**Volume per atom and density of crystals of the WC type**

For 7 crystals of the WC type, the volume per atom and density were calculated with TM using VASP, and the results are collected in the table below.

\begin{tabular}{lrr}
\hline
crystal & volume per atom (Å³) & density (g/cm³) \\
\hline
BP & 9.986 & 3.474 \\
TiS & 14.650 & 4.530 \\
VS & 12.966 & 5.315 \\
VN & 8.553 & 6.305 \\
MoC & 10.280 & 8.720 \\
HfS & 16.756 & 10.433 \\
TaN & 10.777 & 15.019 \\
\hline
\end{tabular}

At 16.756 Å³, the volume per atom of HfS exceeds that of every other entry, and at 8.553 Å³, the volume per atom of VN is below all the rest. In this table the volume per atom and the density vary without any obvious connection to one another. To obtain density in g/cm³, the mean atomic mass in u is divided by the volume per atom in Å³ and the quotient multiplied by 1.6605. Among the crystals that contain sulfur, 3 in all, the mean volume per atom comes to 14.791 Å³, whereas the other entries give a mean of 9.899 Å³.